The table lists the density of states near the Fermi level and net spin moment per atom of 11 films with (010) faces, all calculated with r2SCAN in the unnamed plane-wave code. The calculations use crystal structures that had already been relaxed with another method, PBE.

```
crystal         crystal structure                    film  DOS within 0.2 eV of the Fermi level (states/eV per atom)  net moment per atom (μB)
MnFe2Co(010)                 Imm2                   6.0 Å                                                       0.83                       2.8
Fe5Co(010)                   Cmmm                   4.0 Å                                                       0.95                       2.7
Fe6CoPd(010)                    –  8 Å, Pd at the surface                                                       0.72                       2.4
Fe6CoCu(010)                    –  8 Å, Cu at the surface                                                       0.64                       2.3
Fe3CoNiPt(010)               Amm2                   5.6 Å                                                       0.84                       2.0
Mn2Fe3B5(010)                   –  7 Å, Mn at the surface                                                       0.43                       1.1
CrSb2(010)                   Pnnm                  10.3 Å                                                       0.43                       1.1
Fe3Co2B5(010)                   –  7 Å, Co at the surface                                                       0.48                       0.8
Ni2AgAu(010)                 C2/m                   8.3 Å                                                       0.75                       0.3
Zr2VCoH6(010)                Amm2                   3.6 Å                                                       0.36                       0.2
Al6CoIr5(010)                Cmmm                  19.1 Å                                                       0.24                       0.1
```

Among these crystals, Al6CoIr5(010) has the smallest net spin moment per atom, 0.1 μB, and MnFe2Co(010) the largest, 2.8 μB. Crystals with a higher density of states near the Fermi level tend to have a larger net spin moment per atom as well. One exception is Ni2AgAu(010), which has a higher density of states near the Fermi level than Mn2Fe3B5(010) (0.75 states/eV per atom against 0.43 states/eV per atom) but a smaller net spin moment per atom (0.3 μB against 1.1 μB). The same departure appears when Fe3CoNiPt(010) is set against Fe6CoPd(010), since Fe3CoNiPt(010) has the higher density of states near the Fermi level of the two (0.84 states/eV per atom versus 0.72 states/eV per atom) while its net spin moment per atom is smaller, at 2.0 μB as opposed to 2.4 μB.